Calculated Fermi velocities of crystals of two elements

For 9 crystals of two elements, the Fermi velocities were calculated with WC using ABINIT. The results are given below. Structural relaxation preceded these calculations and was carried out with r2SCAN. The mean atomic mass in the table is taken from the chemical formula, not from the calculations.

| crystal | mean Fermi velocity (×10⁵ m/s) | mean atomic mass (u) |
|---|---|---|
| Hg2Pt (P4/mmm) | 9.03 | 198.75 |
| NbAu2 (P6/mmm) | 5.77 | 162.28 |
| PtSb (NiAs type) | 7.90 | 158.42 |
| PtSb (zinc blende) | 7.94 | 158.42 |
| PtSb (rock salt) | 11.36 | 158.42 |
| IrRu3 (Pmm2) | 5.79 | 123.86 |
| RhRu3 (Pmm2) | 5.05 | 101.53 |
| GaSb (I-4m2) | 11.88 | 95.74 |
| Al2Ir (antifluorite) | 8.48 | 82.06 |

Of the crystals listed, GaSb has the highest Fermi velocity (11.88 ×10⁵ m/s) and RhRu3 the lowest Fermi velocity (5.05 ×10⁵ m/s). Within this set, the Fermi velocity does not follow the mean atomic mass in any clear way. The 4 crystals that contain antimony have a mean Fermi velocity of 9.77 ×10⁵ m/s, the others one of 6.82 ×10⁵ m/s.